## Computed values of density of states near the Fermi level, mean nearest-neighbour distance and band gap for crystals of space group R-3

The table below lists the density of states near the Fermi level, mean nearest-neighbour distance and band gap of 10 crystals of space group R-3, calculated with PBE in Quantum ESPRESSO 7.5. Whether each of these crystals can be made is not settled by such calculations, and several exist only on paper.

| crystal | DOS within 0.2 eV of the Fermi level (states/eV per atom) | mean nearest-neighbour distance (Å) | band gap (eV) |
|---|---|---|---|
| LiPtF6 | 1.02 | 1.937 | 0.0 |
| Co2Te3 | 0.67 | 2.583 | 0.0 |
| MgFeO3 | 0.59 | 1.919 | 0.0 |
| W6Mo | 0.46 | 2.751 | 0.0 |
| Li2ReMoO6 | 0.45 | 1.966 | 0.0 |
| Li2IrOsO6 | 0.43 | 1.922 | 0.0 |
| TiFeO3 | 0.43 | 1.936 | 0.0 |
| LaTiO3 | 0.42 | 2.125 | 0.0 |
| Cr2Te3 | 0.30 | 2.737 | 0.0 |
| Ag2ReMoO6 | 0.29 | 2.078 | 0.0 |

Within this set, the density of states near the Fermi level shows no evident dependence on the mean nearest-neighbour distance. With values of 1.937 Å and 1.936 Å, LiPtF6 and TiFeO3 hardly differ in mean nearest-neighbour distance. Their density of states near the Fermi level, however, is 1.02 states/eV per atom and 0.43 states/eV per atom respectively.